## Calculated defect formation energy and outward shift of the neighbours for point defects in crystals that contain selenium

For 14 point defects in crystals that contain selenium, defect formation energy and outward shift of the neighbours were calculated with PBEsol in VASP. The table sums up what came out.

```
crystal,crystal structure,defect,defect formation energy (eV),mean outward shift of neighbours (Å)
Zn2TeSe,R3m,"Te-on-Se antisite, +0.5% biaxial strain in the (0001) plane, cell of 28 atoms",0.43,0.133
Pb6Te2Se3S,Pm,"Se-on-Pb antisite (site 2 of 6), cell of 24 atoms",1.85,0.117
Mg2SeS,Cm,"Se-on-S antisite (site 1 of 3), cell of 36 atoms",0.41,0.094
In2TeSe,R-3m,"Te-on-In antisite, cell of 28 atoms",0.91,0.086
PdPtTe2Se2,P3m1,"Se vacancy (next to 3 Pt), cell of 23 atoms",1.83,0.068
Bi2Sb2Te5Se,–,"Te-on-Bi antisite, sheet, cell of 20 atoms",1.09,0.038
Sb2Te2Se,–,"Te-on-Se antisite, sheet, cell of 35 atoms",0.20,0.035
PtTeSe,P3m1,"Te vacancy, cell of 26 atoms",1.93,-0.007
Na6AsPSe8,P-4,"Na vacancy (site 3 of 4), cell of 31 atoms",2.53,-0.013
Cd3Se2S,P3m1,"Cd vacancy (site 3 of 6), cell of 35 atoms",3.89,-0.022
Pb2SeS,P4/mmm,"Se-on-Pb antisite (next to 2 S and 4 Se), cell of 32 atoms",2.46,-0.036
Sn3TeSe2,P-3m1,"Se vacancy, cell of 23 atoms",2.20,-0.092
In2SeS,Pmn2_1,"In vacancy (next to 1 In and 3 Se), cell of 31 atoms",2.62,-0.345
Cd2SeS,P3m1,"Se vacancy (site 3 of 3), cell of 35 atoms",2.62,-0.520
```

Of all the crystals listed, the Cd vacancy in Cd3Se2S has the highest defect formation energy (3.89 eV) and the Te-on-Se antisite in Sb2Te2Se the lowest (0.20 eV). Sorting by defect formation energy mostly sorts by outward shift of the neighbours in reverse: crystals with a higher defect formation energy generally show a smaller outward shift of the neighbours. The trend breaks for the Se-on-Pb antisite in Pb6Te2Se3S and the Te-on-Se antisite in Sb2Te2Se. With 1.85 eV against 0.20 eV, the defect formation energy of the Se-on-Pb antisite in Pb6Te2Se3S is higher, while its outward shift of the neighbours of 0.117 Å is larger than the 0.035 Å of the Te-on-Se antisite in Sb2Te2Se. The 8 crystals that contain tellurium have a mean defect formation energy of 1.31 eV, against 2.42 eV for the rest.

Quick note on the defects: they are neutral, and the energies assume exchange of atoms with the pure elements.